## Mean nearest-neighbour distance, density of states near the Fermi level and formation energy in a set of crystals of space group P-6m2

This table collects calculated mean nearest-neighbour distance, density of states near the Fermi level and formation energy for 16 crystals of space group P-6m2, obtained with WC in SIESTA.

```
crystal  mean nearest-neighbour distance (Å)  DOS within 0.2 eV of the Fermi level (states/eV per atom)  formation energy (eV/atom)
ZrWN2                                  2.109                                                      0.373                       -1.12
Nb4N2O                                 2.137                                                      0.549                       -1.13
W2MoN3                                 2.166                                                      0.534                       -0.57
TaW2N3                                 2.197                                                      0.450                       -0.81
TaNbN2                                 2.220                                                      0.076                       -1.55
Nb4P2O                                 2.264                                                      0.477                       -0.98
Nb4As2O                                2.310                                                      0.346                       -0.75
Zr5C2N3                                2.322                                                      0.524                       -1.17
MgNi4Ge                                2.386                                                      0.645                       -0.16
CdNi4Ge                                2.411                                                      0.681                       -0.03
NbCo6W                                 2.461                                                      0.959                       -0.18
TlSb2P3                                2.578                                                      0.554                        0.32
AlSb2P3                                2.583                                                      0.300                        0.17
Ag3Au                                  2.870                                                      0.272                       -0.02
Mg3Au                                  2.878                                                      0.326                       -0.20
CaLiGa                                 2.913                                                      0.830                       -0.30
```

The mean nearest-neighbour distance and the formation energy tend to rise together: a larger mean nearest-neighbour distance usually goes with a higher formation energy. Zr5C2N3 and W2MoN3 break the pattern. The mean nearest-neighbour distance is 2.322 Å for Zr5C2N3 and 2.166 Å for W2MoN3, yet the formation energy of Zr5C2N3, -1.17 eV/atom, is lower than the -0.57 eV/atom of W2MoN3. Likewise, CaLiGa has a larger mean nearest-neighbour distance than CdNi4Ge (2.913 Å and 2.411 Å), while its formation energy is lower, with -0.30 eV/atom compared with -0.03 eV/atom. Grouping the crystals shows that the 6 which contain nitrogen reach a mean formation energy of -1.06 eV/atom, against -0.21 eV/atom for the others. Among these crystals, the formation energy is highest for TlSb2P3 (0.32 eV/atom) and lowest for TaNbN2 (-1.55 eV/atom). For Nb4N2O -1.13 eV/atom, Nb4P2O -0.98 eV/atom, Nb4As2O -0.75 eV/atom, one element goes down its group from crystal to crystal, and each step raises the formation energy.